## Table of volumes per atom for crystals that contain titanium

This log entry collects the volumes per atom of 15 crystals that contain titanium, calculated at the PBE level in VASP. Unlike the other columns, the mean atomic mass was not obtained from the calculations. It follows from the formula.

```
crystal            mean atomic mass (u)  volume per atom (Å³)
NaTiPt2 (P4/mmm)                 115.25                  17.5
TiTe3Se (Pm-3m)                  101.93                  29.4
Ti2W (P6_3/mmc)                   93.19                  16.8
Hf2TiB2 (P6/mmm)                  85.29                  16.3
Zr2Ti (P6_3/mmc)                  76.77                  21.4
SrTi (P4/mmm)                     67.74                  29.5
YTi3 (Cu3Au type)                 58.13                  20.3
HfTi2S4 (P-4m2)                   57.49                  18.9
TiPbO4 (Cmmm)                     53.18                  12.8
TiAsS3 (R3c)                      43.79                  19.7
Ti5WN6 (P-3m1)                    42.27                   9.7
Ti3Al4Ni (Im-3m)                  38.78                  15.3
SrTi2O4 (P2/m)                    35.34                  13.3
Ti4C3 (P1)                        32.50                  11.4
TiB4 (Im-3m)                      18.22                  11.9
```

On the whole, mean atomic mass and volume per atom rise together. Where the mean atomic mass is higher, the volume per atom is mostly larger too. An exception is NaTiPt2 against SrTi. Its mean atomic mass is higher (115.25 u against 67.74 u), yet its volume per atom is smaller (17.5 Å³ against 29.5 Å³). SrTi has the largest volume per atom of the set, 29.5 Å³, while the smallest volume per atom is that of Ti5WN6, 9.7 Å³. Volumes from PBE tend to be slightly larger than measured ones, which makes the densities slightly too low.